### Maximum atomic spin moment, substitution energy and density of states near the Fermi level for aluminium-doped crystals

The maximum atomic spin moment, substitution energy and density of states near the Fermi level given below for 10 aluminium-doped crystals were obtained from PBEsol calculations performed with VASP 6.6.1.

| crystal | crystal structure | defect | max. spin moment of an atom (μB) | substitution energy (eV) | DOS within 0.4 eV of the Fermi level (states/eV per atom) |
|---|---|---|---|---|---|
| MnNi3 | Cu3Au type | Al-doped, cell of 32 atoms | 3.088 | -1.478 | 1.01 |
| Fe2CoNi5 | Pmmm | Al-doped, cell of 32 atoms | 2.745 | -1.320 | 0.81 |
| FeCoNi | I4mm | Al-doped, cell of 27 atoms | 2.433 | -1.288 | 1.06 |
| Cr2CuSe4 | spinel | Al-doped, cell of 28 atoms | 2.850 | -1.018 | 0.25 |
| Fe2Ni | Immm | Al-doped, cell of 27 atoms | 2.526 | -0.816 | 1.05 |
| Fe | bcc | Al-doped, cell of 32 atoms | 2.152 | -0.787 | 0.93 |
| Fe3Sn | P6_3/mmc | Al-doped, cell of 24 atoms | 2.192 | -0.628 | 0.76 |
| GaCo3 | P6_3/mmc | Al-doped, cell of 24 atoms | 1.289 | -0.378 | 1.35 |
| GaFe3 | P6_3/mmc | Al-doped, cell of 24 atoms | 2.144 | -0.125 | 0.79 |
| Fe3Si | Fm-3m | Al-doped, cell of 32 atoms | 2.451 | 0.728 | 0.86 |

In most cases, a crystal whose maximum atomic spin moment is larger has a substitution energy that is lower. A comparison of Al-doped Fe3Si and Al-doped Fe runs against this tendency. Al-doped Fe3Si has the larger maximum atomic spin moment of the two (2.451 μB against 2.152 μB), while its substitution energy (0.728 eV) is higher than that of Al-doped Fe (-0.787 eV).

The values of maximum atomic spin moment span the interval between 1.289 μB, for Al-doped GaCo3, and 3.088 μB, for Al-doped MnNi3. Al-doped FeCoNi (2.433 μB) and Al-doped Fe3Si (2.451 μB) differ little in maximum atomic spin moment. Their substitution energies, -1.288 eV and 0.728 eV, are however clearly distinct.

The defect energies correspond to neutral defects, referenced to the pure elements for any atoms added or removed.